## Computed minimum direct gaps for crystals that contain oxygen

For 15 crystals that contain oxygen, I ran HSE06 calculations in Quantum ESPRESSO and collected the minimum direct gaps in the table below. Before these calculations, the structures had been relaxed with PBE. The mean atomic mass follows from the formula alone and was not computed.

| crystal | structure | mean atomic mass (u) | minimum direct gap (eV) |
|---|---|---|---|
| Ba2HfTiO6 | P4mm | 60 | 3.9 |
| KTaSO2 | P4/mmm | 57 | 1.4 |
| Ba2ZrTiO6 | P4/mmm | 51 | 3.7 |
| HfTiO4 | Cmmm | 48 | 3.7 |
| BaTiO3 | R3m | 47 | 4.5 |
| BaTiO3 | Amm2 | 47 | 4.4 |
| BaTiO3 | P4mm | 47 | 3.8 |
| LaScO3 | P3m1 | 46 | 5.2 |
| HfSi2O6 | C222 | 37 | 6.8 |
| YScO3 | P3m1 | 36 | 5.6 |
| CaTiO3 | Amm2 | 27 | 4.6 |
| ZnBeO2 | P3m1 | 27 | 3.8 |
| ScAlO3 | R32 | 24 | 6.3 |
| KClO4 | F-43m | 23 | 6.9 |
| BeO | wurtzite | 13 | 9.3 |

The extremes of the minimum direct gap are BeO at 9.3 eV and KTaSO2 at 1.4 eV. There is a tendency for the mean atomic mass to be lower where the minimum direct gap is larger. BaTiO3 (R3m) and ZnBeO2 go against this: the minimum direct gap of BaTiO3 (R3m) is larger (4.5 eV against 3.8 eV), yet its mean atomic mass is higher (47 u against 27 u).